For 17 crystals of three elements we computed the effective electron mass and minimum direct gap with PBE+D3 in GPAW 26.7.0, and the results are collected in the table. Before these calculations, the structures had already been relaxed with PBEsol. The mean atomic mass is not a calculated property here. It is taken straight from the composition given by the formula.

```
crystal	structure	electron mass (mₑ)	minimum direct gap (eV)	mean atomic mass (u)
Ga2InN3	Cm	0.09	0.731	49.38
ZnSiN2	P3m1	0.24	0.774	30.37
Cd4SeS3	P3m1	0.11	0.803	78.10
InAgO2	R-3m	0.31	1.092	63.67
Ge3N2O3	Cmc2_1	0.20	1.367	36.74
B2SbAs	R3m	0.30	1.454	54.58
Ca2SbCl	P3m1	0.35	1.467	59.34
SiSnS4	C2	0.67	1.666	45.84
MgZnSe2	R3m	0.13	1.673	61.91
Ca3PCl3	Pm-3m	0.44	1.770	36.79
TlAsO4	I-4	0.52	2.142	57.22
Al2AsP	R3m	0.31	2.252	39.96
Si3N2O3	Cmc2_1	0.59	3.301	20.03
BiAsO4	I-4	1.33	3.390	57.98
Si3SnO8	C2	0.76	3.595	27.58
Mg3H2Cl4	I4/mmm	0.39	3.823	24.08
Si2N2O	Cmc2_1	0.46	5.068	20.04
```

Among these crystals, Ga2InN3 has the smallest effective electron mass, 0.09 mₑ, while BiAsO4 has the largest effective electron mass, 1.33 mₑ. Crystals with a larger minimum direct gap tend to have a larger effective electron mass as well, though this is not a strict rule. Compare Mg3H2Cl4 with SiSnS4. Although Mg3H2Cl4 has a larger minimum direct gap (3.823 eV versus 1.666 eV), its effective electron mass is smaller (0.39 mₑ versus 0.67 mₑ).